Minimum direct gaps for a set of crystals of space group P-6m2

The table lists the minimum direct gaps of 11 crystals of space group P-6m2, calculated with mBJ in VASP. Before these calculations, the crystal structures were relaxed with PBE. The mean atomic mass follows directly from the formula and is not a calculated value.

| crystal | mean atomic mass (u) | minimum direct gap (eV) |
|---|---|---|
| Be2InN2Cl | 32.7 | 1.60 |
| Be2GaN2Cl | 25.2 | 1.99 |
| YBe2N2Cl | 28.4 | 2.57 |
| LuBe2N2Cl | 42.7 | 2.75 |
| KCa4AsO3 | 35.8 | 3.42 |
| Al2GaInO6 | 33.5 | 3.71 |
| AlGaIn2O6 | 42.2 | 3.94 |
| Y2GaInO6 | 45.8 | 4.27 |
| Lu2GaInO6 | 63.0 | 4.32 |
| CsRbMg2I6 | 102.8 | 4.35 |
| CsRbMg2F6 | 38.1 | 10.03 |

As a tendency, the mean atomic mass is higher where the minimum direct gap is larger. An exception: CsRbMg2F6 has a larger minimum direct gap than Y2GaInO6 (10.03 eV against 4.27 eV), and still its mean atomic mass of 38.1 u is lower than that of Y2GaInO6, 45.8 u. Likewise, Al2GaInO6 has a larger minimum direct gap than LuBe2N2Cl, 3.71 eV compared with 2.75 eV, and still its mean atomic mass is lower, 33.5 u compared with 42.7 u. Of these, CsRbMg2F6 has the largest minimum direct gap (10.03 eV) and Be2InN2Cl the smallest minimum direct gap (1.60 eV).